For 12 point defects in crystals that contain germanium, the distance to the site's neighbours, substitution energy and change in volume per atom were calculated with PET-OMat-S, using UPET, and are listed below.

| crystal | crystal structure | defect | mean distance to neighbours (Å) | substitution energy (eV) | change in volume (%) |
|---|---|---|---|---|---|
| Si3Ge5 | R3m | Mn-doped, cell of 32 atoms | 2.4107 | 1.7 | 0.2 |
| VFeCoGe | F-43m | Cr-doped, cell of 32 atoms | 2.5075 | 0.6 | -0.4 |
| Si2Ge | P3m1 | Al-doped, cell of 24 atoms | 2.4391 | 0.6 | 1.4 |
| Si5GeSnC5 | P3m1 | Sb-doped, cell of 36 atoms | 2.1802 | 3.4 | 2.7 |
| Si5GeN8 | Pm | Al-doped, cell of 28 atoms | 1.8540 | 0.7 | 1.7 |
| Li2GeO3 | Cmc2_1 | Si-doped, cell of 36 atoms | 1.6653 | -3.3 | -1.3 |
| Ge3N4 | I-43d | B-doped, cell of 28 atoms | 1.6123 | 0.0 | -3.8 |
| Ti5Ge3 | P6_3/mcm | Mg-doped, cell of 32 atoms | 2.7057 | 1.6 | 0.8 |
| VW3Si6Ge2 | C2/m | Ga-doped, cell of 36 atoms | 2.6790 | 0.7 | 0.6 |
| SiGe7 | P-43m | P-doped, cell of 64 atoms | 2.4513 | 0.2 | -0.2 |
| Si2GeC | P3m1 | Ga-doped, cell of 36 atoms | 2.1997 | -0.8 | 0.7 |
| Cd2GeSnO6 | R3 | Bi-doped, cell of 40 atoms | 2.2094 | 2.5 | 5.3 |

The substitution energy ranges from -3.3 eV for Si-doped Li2GeO3 to 3.4 eV for Sb-doped Si5GeSnC5. As a tendency, the crystals with the larger changes in volume per atom also have the higher substitution energies. Al-doped Si2Ge and Mn-doped Si3Ge5 depart from this tendency. The change in volume per atom of Al-doped Si2Ge is larger (1.4 % against 0.2 %), but its substitution energy is lower (0.6 eV against 1.7 eV). Each defect is neutral, and its energy assumes that atoms are exchanged with the pure elements.